Listed are 14 crystals of two elements together with their density and mean nearest-neighbour distance. The numbers come from calculations with PBEsol, run in VASP. The mean atomic mass in the table is taken from the formula, not from the calculations.

| crystal | structure | density (g/cm³) | mean atomic mass (u) | mean nearest-neighbour distance (Å) |
|---|---|---|---|---|
| LuTe | NiAs type | 9.497 | 151.3 | 3.00 |
| Al7Co | Pmmm | 3.485 | 31.0 | 2.63 |
| Al7Ni | C2/m | 3.418 | 30.9 | 2.67 |
| BN | NiAs type | 3.853 | 12.4 | 1.75 |
| BaAl4 | Fmmm | 3.551 | 49.1 | 2.84 |
| NiO | Cmc2_1 | 5.866 | 37.3 | 1.90 |
| Zn2Al3 | P-1 | 4.519 | 42.3 | 2.76 |
| Al2Te3 | R3 | 4.686 | 87.4 | 2.58 |
| Ni3N4 | Fd-3m | 6.287 | 33.2 | 1.84 |
| AgRu | R-3m | 11.709 | 104.5 | 2.71 |
| AgBr | wurtzite | 5.397 | 93.9 | 2.65 |
| InSb | CsCl type | 7.559 | 118.3 | 3.23 |
| CaTe | CsCl type | 4.819 | 83.8 | 3.35 |
| MgBe7 | P-6m2 | 1.895 | 10.9 | 2.27 |

Crystals with a higher density tend to have a higher mean atomic mass as well, though the trend has exceptions. A case that breaks the pattern is Ni3N4. Its density of 6.287 g/cm³ is higher than the 4.686 g/cm³ of Al2Te3, and yet its mean atomic mass, at 33.2 u, is lower than the 87.4 u of Al2Te3. Although the atoms of Al2Te3 are heavier than those of Ni3N4, each takes more room (30.952 Å³ against 8.758 Å³). As density is mean atomic mass divided by volume per atom, this makes Al2Te3 the less dense one. The same kind of exception appears for BN and Al7Co. The density of BN is higher (3.853 g/cm³ against 3.485 g/cm³ for Al7Co), and still its mean atomic mass is lower, with 12.4 u compared with 31.0 u. Why is Al7Co less dense than BN despite its heavier atoms? Its atoms occupy more space, 14.758 Å³ compared with 5.348 Å³, and density is just mean atomic mass over volume per atom.